# Mean nearest-neighbour distance and maximum zone-centre phonon frequency without LO shift in a set of crystals of two elements

Calculations with PBEsol, run in VASP, provide the mean nearest-neighbour distance and maximum zone-centre phonon frequency without LO shift of the 11 crystals of two elements listed below. The mean atomic mass given in the table is derived from the composition rather than from the calculations.

| crystal | structure | mean atomic mass (u) | mean nearest-neighbour distance (Å) | max. phonon at Γ, no LO shift (cm⁻¹) |
|---|---|---|---|---|
| Hf2Cd | I4/mmm | 156.5 | 3.033 | 143 |
| TlBr | rock salt | 142.1 | 3.280 | 59 |
| TaGa | P4/mmm | 125.3 | 2.813 | 229 |
| AgSn | NiAs type | 113.3 | 2.808 | 192 |
| InAs | rock salt | 94.9 | 2.827 | 122 |
| Pd2Si | Pnma | 80.3 | 2.384 | 427 |
| InS | I4/mcm | 73.4 | 2.686 | 331 |
| AlRu | NiAs type | 64.0 | 2.566 | 371 |
| CoSi | P2_13 | 43.5 | 2.297 | 441 |
| Si3Ge | Imm2 | 39.2 | 2.362 | 488 |
| AlP | P4_2/mnm | 29.0 | 2.353 | 460 |

Among the crystals in the table, TlBr has the largest mean nearest-neighbour distance, at 3.280 Å, while CoSi has the smallest, at 2.297 Å. A larger mean nearest-neighbour distance is usually accompanied by a lower maximum zone-centre phonon frequency without LO shift in this table. Not every pair follows the trend. Si3Ge, whose mean nearest-neighbour distance is larger than that of CoSi (2.362 Å versus 2.297 Å), has a maximum zone-centre phonon frequency without LO shift of 488 cm⁻¹, which is higher than the 441 cm⁻¹ found for CoSi.